## Calculated volume per atom, density and bulk modulus for crystals of three elements

LDA calculations in Quantum ESPRESSO supplied the volume per atom, density and bulk modulus of the 7 crystals of three elements in the following table. Unlike the other quantities, the mean atomic mass requires no calculation beyond the formula.

| crystal | volume per atom (Å³) | density (g/cm³) | bulk modulus (GPa) | mean atomic mass (u) |
|---|---|---|---|---|
| Hg2TeSe (P3m1) | 30.8 | 8.196 | 51 | 152 |
| Al2InSb3 (I-4m2) | 30.0 | 4.929 | 53 | 89 |
| CsCaCl3 (cubic perovskite) | 28.8 | 3.216 | 33 | 56 |
| CaTlCl3 (cubic perovskite) | 27.7 | 4.207 | 35 | 70 |
| YPd2Sn (Heusler) | 18.2 | 9.584 | 137 | 105 |
| PtIrSi (half-Heusler) | 14.5 | 15.827 | 274 | 138 |
| LiAl2Ru (Heusler) | 13.0 | 5.175 | 139 | 40 |

The largest volume per atom belongs to Hg2TeSe (30.8 Å³) and the smallest to LiAl2Ru (13.0 Å³). The bulk modulus and the volume per atom broadly run against each other: crystals whose bulk modulus is higher mostly have a smaller volume per atom. The tendency fails for Hg2TeSe relative to CsCaCl3: the bulk modulus is higher for Hg2TeSe (51 GPa, as against 33 GPa), whereas the volume per atom is larger (30.8 Å³, as against 28.8 Å³).

It is usual for LDA to give slightly smaller volumes than measurement, and correspondingly slightly higher densities.